# Point defects in crystals that contain silicon: calculated maximum gap near the Fermi level, substitution energy and distance to the site's neighbours

Calculations with the unnamed code at the r2SCAN level supply the maximum gap near the Fermi level, substitution energy and distance to the site's neighbours of the 8 point defects in crystals that contain silicon assembled in the table.

```
crystal     crystal structure                             defect  max. gap near the Fermi level (eV)  substitution energy (eV)  mean distance to neighbours (Å)
Si2N2O                 Cmc2_1          H-doped, cell of 60 atoms                                3.10                      7.02                             1.72
In2Si2O7                Fd-3m         Ge-doped, cell of 44 atoms                                2.56                      3.09                             1.88
SiSn6O8                 F-43m         Fe-doped, cell of 60 atoms                                1.30                      4.61                             1.89
ZrSiC2                 P6_3mc         Ta-doped, cell of 32 atoms                                0.73                      0.63                             2.05
ZnCu2SiTe4              I-42m          S-doped, cell of 32 atoms                                0.49                     -0.52                             2.33
ScSiSe3                     –  Ge-doped, sheet, cell of 40 atoms                                1.63                      0.53                             2.35
CdSiP2                  I-42d         Mn-doped, cell of 40 atoms                                1.39                     -0.33                             2.47
RuSi                    P2_13         Tc-doped, cell of 32 atoms                                0.22                      0.36                             2.70
```

The largest distance to the site's neighbours in the set belongs to Tc-doped RuSi (2.70 Å), and the smallest to H-doped Si2N2O (1.72 Å). In most of these crystals a higher substitution energy is matched by a smaller distance to the site's neighbours, although this holds as a tendency rather than a rule.

One departure from the trend concerns Tc-doped RuSi and S-doped ZnCu2SiTe4. Although the substitution energy of Tc-doped RuSi is higher, at 0.36 eV compared with -0.52 eV, its distance to the site's neighbours is larger, 2.70 Å against 2.33 Å. For the 3 crystals that contain oxygen, the mean distance to the site's neighbours comes to 1.83 Å, and for the remaining crystals to 2.38 Å. Only neutral defects are considered, and their energies are stated for atoms exchanged with the pure elements.